**Calculated electron affinity and mean nearest-neighbour distance for films that contain gallium**

Here we have 14 films that contain gallium, and the table gives their electron affinity and mean nearest-neighbour distance as we calculate them with PBEsol in the unnamed code.

| crystal | crystal structure | film | electron affinity (eV) | mean nearest-neighbour distance (Å) |
|---|---|---|---|---|
| AlGa2Sb3(110) | C222_1 | 17.4 Å | 4.10 | 2.6629 |
| GaIn4Sb3As2(010) | Cm | 4.4 Å | 3.74 | 2.6076 |
| GaIn2As3(11-20) | P3m1 | 4.2 Å | 3.66 | 2.4969 |
| Al2GaInSbAs3(010) | Cm | 10.4 Å | 4.33 | 2.4896 |
| Ga5Sb3As2(100) | Imm2 | 4.2 Å | 3.89 | 2.4878 |
| AlGa2SbAs2(11-20) | P3m1 | 6.2 Å | 4.90 | 2.4790 |
| Ga3AlAs4(11-20) | R3m | 8.0 Å | 4.13 | 2.4341 |
| ZnGaAgSe3(010) | Cm | 8.0 Å | 4.08 | 2.4079 |
| GaInP2(110) | Pmn2_1 | 10.7 Å | 3.55 | 2.4066 |
| Al4GaAsP4(11-20) | R3m | 3.9 Å | 3.85 | 2.3051 |
| AlGa2BAs4(11-20) | P3m1 | 3.8 Å | 3.97 | 2.2405 |
| Sc2GaInN4(010) | P2_1/m | 7.9 Å | 3.35 | 2.0614 |
| Zn2GaNO2(100) | Cmc2_1 | 9.6 Å | 4.25 | 1.9104 |
| Ga2O3(001) | C2/m | 16.9 Å | 5.72 | 1.8529 |

AlGa2Sb3(110) has the largest mean nearest-neighbour distance in the table, 2.6629 Å, and Ga2O3(001) has the smallest, 1.8529 Å. If we plot mean nearest-neighbour distance against electron affinity for these crystals, we get no clear pattern. Compare Al2GaInSbAs3(010) and Zn2GaNO2(100). Their electron affinity is nearly equal (4.33 eV and 4.25 eV), while their mean nearest-neighbour distance is clearly apart (2.4896 Å and 1.9104 Å).